The table lists the maximum atomic spin moment, volume per atom and density of states near the Fermi level of 13 crystals of two elements, calculated with TPSS in VASP 6.6.1.

```json
[
  {"crystal": "FeO", "structure": "rock salt", "max. spin moment of an atom (μB)": 3.624, "volume per atom (Å³)": 9.8, "DOS within 0.2 eV of the Fermi level (states/eV per atom)": 0.65},
  {"crystal": "Fe3Si", "structure": "Fm-3m", "max. spin moment of an atom (μB)": 2.478, "volume per atom (Å³)": 10.7, "DOS within 0.2 eV of the Fermi level (states/eV per atom)": 0.74},
  {"crystal": "TiCo", "structure": "CsCl type", "max. spin moment of an atom (μB)": 0.997, "volume per atom (Å³)": 13.0, "DOS within 0.2 eV of the Fermi level (states/eV per atom)": 0.76},
  {"crystal": "FePd3", "structure": "Cu3Au type", "max. spin moment of an atom (μB)": 3.300, "volume per atom (Å³)": 14.3, "DOS within 0.2 eV of the Fermi level (states/eV per atom)": 0.81},
  {"crystal": "MnCo", "structure": "CsCl type", "max. spin moment of an atom (μB)": 2.804, "volume per atom (Å³)": 11.3, "DOS within 0.2 eV of the Fermi level (states/eV per atom)": 0.83},
  {"crystal": "AlFe3", "structure": "Fm-3m", "max. spin moment of an atom (μB)": 2.341, "volume per atom (Å³)": 11.5, "DOS within 0.2 eV of the Fermi level (states/eV per atom)": 0.86},
  {"crystal": "FeCo3", "structure": "Cu3Au type", "max. spin moment of an atom (μB)": 2.594, "volume per atom (Å³)": 10.8, "DOS within 0.2 eV of the Fermi level (states/eV per atom)": 0.87},
  {"crystal": "GaFe3", "structure": "Fm-3m", "max. spin moment of an atom (μB)": 2.356, "volume per atom (Å³)": 11.6, "DOS within 0.2 eV of the Fermi level (states/eV per atom)": 0.89},
  {"crystal": "NiPt2", "structure": "fluorite", "max. spin moment of an atom (μB)": 0.939, "volume per atom (Å³)": 15.6, "DOS within 0.2 eV of the Fermi level (states/eV per atom)": 1.04},
  {"crystal": "Ni3Pt", "structure": "Cu3Au type", "max. spin moment of an atom (μB)": 0.739, "volume per atom (Å³)": 11.9, "DOS within 0.2 eV of the Fermi level (states/eV per atom)": 1.46},
  {"crystal": "IrRu", "structure": "CsCl type", "max. spin moment of an atom (μB)": 0.960, "volume per atom (Å³)": 14.6, "DOS within 0.2 eV of the Fermi level (states/eV per atom)": 1.47},
  {"crystal": "PrO", "structure": "rock salt", "max. spin moment of an atom (μB)": 2.061, "volume per atom (Å³)": 15.7, "DOS within 0.2 eV of the Fermi level (states/eV per atom)": 2.62},
  {"crystal": "ErP", "structure": "rock salt", "max. spin moment of an atom (μB)": 2.666, "volume per atom (Å³)": 22.0, "DOS within 0.2 eV of the Fermi level (states/eV per atom)": 3.53}
]
```

Sorting by density of states near the Fermi level roughly sorts by volume per atom too: a higher density of states near the Fermi level mostly goes with a larger volume per atom. FeCo3 and TiCo break the pattern. FeCo3 has the higher density of states near the Fermi level, 0.87 states/eV per atom to 0.76 states/eV per atom, but its volume per atom is smaller, 10.8 Å³ to 13.0 Å³.